Each row of the table is one of 13 point defects in crystals that contain tin. The columns give the distance to the site's neighbours and change in volume per atom. These are results of SevenNet-l3i5 calculations in SevenNet.

```
crystal    crystal structure                                                                defect  mean distance to neighbours (Å)  change in volume (%)
Ge5Sn3                    Pm                                                              8.33% Ga                             2.52                 -1.39
Si3Ge5Sn2                R3m                                                              16.7% Ga                             2.48                 -1.32
SnC                rock salt                                            Li-doped, cell of 32 atoms                             2.53                 -1.19
Sn4PbSe5              I4/mmm                                                                 4% As                             2.99                 -0.49
HfSn2                 P6_222                                                              11.1% Ti                             3.10                 -0.43
SiSnC2                  P3m1                                            In-doped, cell of 48 atoms                             2.18                 -0.10
SiSn6O8                F-43m                                            Bi-doped, cell of 30 atoms                             2.18                  0.20
Ti2SnC              P6_3/mmc  Nb-doped, +1.6% biaxial strain in the (0001) plane, cell of 32 atoms                             2.19                  0.22
IrSn2               fluorite                                                                25% Sb                             2.76                  1.09
MgGeSnO5                Amm2                                             F-doped, cell of 48 atoms                             2.20                  1.18
KSnO3                   P4mm                                                              12.5% Pb                             2.16                  1.19
CoSn2                 I4/mcm                                            Pb-doped, cell of 24 atoms                             3.24                  1.39
MoSn3O8                 Cmmm                                                               6.25% P                             2.39                  4.37
```

For these crystals, knowing the change in volume per atom does not help to guess the distance to the site's neighbours. The change in volume per atom ranges from -1.39 % for Ge5Sn3 with 8.33% Ga to 4.37 % for MoSn3O8 with 6.25% P.